The table lists volume per atom and minimum optical phonon frequency for 10 crystals of space group I4/mmm, calculated with r2SCAN in the unnamed plane-wave code.

```json
[
  {"crystal": "VAl3", "volume per atom (Å³)": 14.439, "min. optical phonon at Γ (cm⁻¹)": 228.87},
  {"crystal": "Zr3CN2", "volume per atom (Å³)": 12.401, "min. optical phonon at Γ (cm⁻¹)": 175.76},
  {"crystal": "ZrSi2", "volume per atom (Å³)": 16.381, "min. optical phonon at Γ (cm⁻¹)": 169.37},
  {"crystal": "NbW2", "volume per atom (Å³)": 16.511, "min. optical phonon at Γ (cm⁻¹)": 158.38},
  {"crystal": "W2Mo", "volume per atom (Å³)": 15.812, "min. optical phonon at Γ (cm⁻¹)": 149.34},
  {"crystal": "MnCo5Pd2", "volume per atom (Å³)": 12.462, "min. optical phonon at Γ (cm⁻¹)": 87.58},
  {"crystal": "Ga4Ni", "volume per atom (Å³)": 16.654, "min. optical phonon at Γ (cm⁻¹)": 81.26},
  {"crystal": "LaScGe", "volume per atom (Å³)": 25.915, "min. optical phonon at Γ (cm⁻¹)": 75.97},
  {"crystal": "VPb2O4", "volume per atom (Å³)": 13.520, "min. optical phonon at Γ (cm⁻¹)": -70.88},
  {"crystal": "As2SeO2", "volume per atom (Å³)": 14.268, "min. optical phonon at Γ (cm⁻¹)": -253.17}
]
```

Across these crystals, the minimum optical phonon frequency gives no clear indication of the volume per atom. The volume per atom ranges from 12.401 Å³ for Zr3CN2 to 25.915 Å³ for LaScGe. Negative frequencies in the table denote imaginary modes, so the structure is not stable in this form.